Crystals of space group Fm-3m: density and formation energy

We look at the density and formation energy of 13 crystals of space group Fm-3m. The numbers are calculated, not measured. The method is SevenNet-l3i5, and the program is SevenNet. The column for mean atomic mass comes from the chemical formula alone.

\begin{tabular}{lrrr}
\hline
crystal & density (g/cm³) & mean atomic mass (u) & formation energy (eV/atom) \\
\hline
Sr2ZrSnO6 & 5.6 & 48 & -2.71 \\
BaSrRu2O6 & 6.7 & 52 & -1.71 \\
Sr2LiReO6 & 6.1 & 46 & -2.33 \\
TaNbAg2O6 & 7.5 & 59 & -1.85 \\
Na2TaBr6 & 4.1 & 78 & -1.21 \\
Ca2AlBiO6 & 5.5 & 41 & -2.14 \\
AlCu3 & 7.3 & 54 & -0.18 \\
PbAsO3 & 8.5 & 66 & -1.00 \\
TaPb2AsO6 & 9.0 & 77 & -1.59 \\
GaPb2BiO6 & 9.4 & 79 & -1.09 \\
Ni3Pd & 9.8 & 71 & 0.09 \\
Ba2ZrRuO6 & 6.5 & 56 & -2.50 \\
Cs2CaHgF6 & 5.2 & 62 & -2.76 \\
\hline
\end{tabular}

A higher formation energy usually means a higher density in this table. The link is a tendency, not an exact one. An exception appears with Na2TaBr6 and Ba2ZrRuO6. Of the two, Na2TaBr6 has the higher formation energy: -1.21 eV/atom versus -2.50 eV/atom. Its density, however, is lower: 4.1 g/cm³ versus 6.5 g/cm³. Split the table into two groups. The 3 crystals that contain lead average 9.0 g/cm³ in density. The rest average 6.4 g/cm³. The highest density in the table is that of Ni3Pd. The lowest is that of Na2TaBr6.